### Mean nearest-neighbour distance and minimum direct gap of crystals of space group I4/mmm that contain oxygen

Here we have 7 crystals of space group I4/mmm that contain oxygen, and the table gives their mean nearest-neighbour distance and minimum direct gap as we calculate them with PBEsol in VASP 6.6.1. We work out the mean atomic mass from the formula, so it isn't a result of the calculations.

```
crystal     mean nearest-neighbour distance (Å)  mean atomic mass (u)  minimum direct gap (eV)
CaLi2Ta2O7                                2.025                 43.99                      2.5
SrLi2Ta2O7                                2.033                 47.95                      2.5
BaLi2Ta2O7                                2.045                 52.09                      2.5
Ba3NiO4                                   2.191                 66.83                      1.5
Hf2TiO6                                   2.134                 55.65                      1.4
HfTi2O6                                   2.099                 41.14                      1.3
Sr4P2O                                    2.674                 61.20                      1.2
```

- If we compare any two crystals, the one with the larger minimum direct gap most often has the smaller mean nearest-neighbour distance.
- Take Ba3NiO4 and HfTi2O6. The minimum direct gap of Ba3NiO4 is larger, 1.5 eV against 1.3 eV, but its mean nearest-neighbour distance, 2.191 Å, is larger than that of HfTi2O6, 2.099 Å.
- The 3 crystals that contain tantalum have a mean minimum direct gap of 2.5 eV, and the others have one of 1.4 eV.